In this experiment 11 crystals with the zinc-blende structure were calculated with SevenNet-0+D3(BJ) in SevenNet, and their density and lattice parameter a are set out below. Mean atomic masses were obtained from the formulae rather than computed.

| crystal | density (g/cm³) | a (Å) | mean atomic mass (u) |
|---|---|---|---|
| AlN | 3.26 | 4.3705 | 20.49 |
| MgSe | 3.31 | 5.9191 | 51.64 |
| AlSb | 4.23 | 6.1570 | 74.37 |
| CuCl | 4.32 | 5.3381 | 49.50 |
| GaP | 4.15 | 5.4415 | 50.35 |
| ZnO | 5.56 | 4.5974 | 40.69 |
| MgO | 2.79 | 4.5786 | 20.15 |
| GaSb | 5.53 | 6.1282 | 95.74 |
| HgS | 7.42 | 5.9268 | 116.33 |
| GaN | 6.04 | 4.5168 | 41.87 |
| GaAs | 5.25 | 5.6789 | 72.32 |

Sorting the table by lattice parameter a shows the mean atomic mass increasing for the most part. A departure from this is found for AlSb and HgS. Although the lattice parameter a of AlSb is larger (6.1570 Å versus 5.9268 Å), its mean atomic mass is lower (74.37 u versus 116.33 u).